A table of surface energy and mean nearest-neighbour distance for films with (100) faces that contain selenium

Here we have 6 films with (100) faces that contain selenium, and for each one the surface energy and mean nearest-neighbour distance were calculated with PBE, using the unnamed plane-wave code.

\begin{tabular}{lrrrr}
\hline
crystal & crystal structure & film & surface energy (J/m²) & mean nearest-neighbour distance (Å) \\
\hline
Cu2GeSe3(100) & Imm2 & 10.1 Å & 0.27 & 2.3861 \\
Ti2SeS(100) & Imm2 & 8.4 Å & 1.34 & 2.4802 \\
K2CdSiSe4(100) & I-4 & 11.3 Å & 0.19 & 2.5901 \\
BiSbSe3(100) & Pnma & 11.6 Å & 0.04 & 2.7189 \\
Sc2GeTe3Se(100) & Imm2 & 14.5 Å & 0.10 & 2.7303 \\
Sn4PbTe4Se(100) & I4mm & 4.5 Å & 0.14 & 2.9460 \\
\hline
\end{tabular}

Looking across the table, a higher surface energy tends to come with a smaller mean nearest-neighbour distance. The tendency does not hold for every pair. Sn4PbTe4Se(100) has the higher surface energy (0.14 J/m² against 0.04 J/m² for BiSbSe3(100)), yet its mean nearest-neighbour distance of 2.9460 Å is larger than that of BiSbSe3(100), at 2.7189 Å.